### Change in volume per atom and distance to the site's neighbours calculated for point defects in crystals that contain hafnium

For 12 point defects in crystals that contain hafnium, the change in volume per atom and distance to the site's neighbours were computed at the PET-OMAD-S level with UPET 0.3.1. The results are collected in the table.

```
crystal,crystal structure,defect,change in volume (%),mean distance to neighbours (Å)
HfTi3AlN3,P-3m1,16.7% O,0.02,2.221
Zr3Hf3Al2N2,Amm2,16.7% Ga,-0.32,2.850
Zr3HfS8,Pm,"Ta-doped, cell of 24 atoms",-1.78,2.520
HfTiSi2,P2_1/m,"As-doped, cell of 32 atoms",0.39,2.653
HfN,rock salt,6.25% Sn,1.31,2.280
HfSi5Ge2C4,Pmm2,25% N,-0.62,1.927
HfB2,P6/mmm,"V-doped, cell of 24 atoms",-2.53,2.438
Hf2Ti2CN,Pm,25% V,-4.71,2.075
ZrHf3,Pmm2,25% Nb,-1.39,3.094
Hf2Ge,I4/mcm,"Al-doped, cell of 24 atoms",0.53,2.783
Hf4C3N,Pm-3m,6.25% Y,1.45,2.368
HfWO5,Pm,"10% N, +2% biaxial strain in the (100) plane",0.33,1.913
```

Of all entries, the distance to the site's neighbours is largest for ZrHf3 with 25% Nb (3.094 Å) and smallest for HfWO5 with 10% N (1.913 Å). No clear relation between the change in volume per atom and the distance to the site's neighbours is apparent in this table. The 3 crystals that contain zirconium have a mean distance to the site's neighbours of 2.821 Å, the others one of 2.295 Å.